### Results for crystals of two elements, minimum optical phonon frequency, maximum zone-centre phonon frequency without LO shift and mean nearest-neighbour distance

Here are calculated values for 8 crystals of two elements, covering minimum optical phonon frequency, maximum zone-centre phonon frequency without LO shift and mean nearest-neighbour distance, obtained with PBE+D3(BJ) using VASP.

| crystal | min. optical phonon at Γ (cm⁻¹) | max. phonon at Γ, no LO shift (cm⁻¹) | mean nearest-neighbour distance (Å) |
|---|---|---|---|
| LaI2 (I4/mmm) | 74 | 125.5 | 3.339 |
| BaCl2 (CdI2 type) | 118 | 153.4 | 3.088 |
| BiBr3 (P-31m) | 35 | 164.9 | 2.887 |
| TeSe (P3_221) | 41 | 175.8 | 2.679 |
| Zn2N (R-3m) | 136 | 330.7 | 2.121 |
| AlAs (wurtzite) | 67 | 363.4 | 2.452 |
| SiS2 (rutile) | -88 | 519.8 | 2.234 |
| ZnO (P4/nmm) | -201 | 558.5 | 2.015 |

The mean nearest-neighbour distance and the maximum zone-centre phonon frequency without LO shift broadly run against each other here: where the first is larger, the second is usually lower. The trend breaks for AlAs relative to Zn2N, where a larger mean nearest-neighbour distance (2.452 Å rather than 2.121 Å) comes with a maximum zone-centre phonon frequency without LO shift that is higher, namely 363.4 cm⁻¹ rather than 330.7 cm⁻¹. LaI2 has the largest mean nearest-neighbour distance in the table at 3.339 Å, while ZnO has the smallest at 2.015 Å. Keep in mind that a negative value in this phonon table is really an imaginary frequency. An imaginary frequency indicates that the structure is unstable in this form.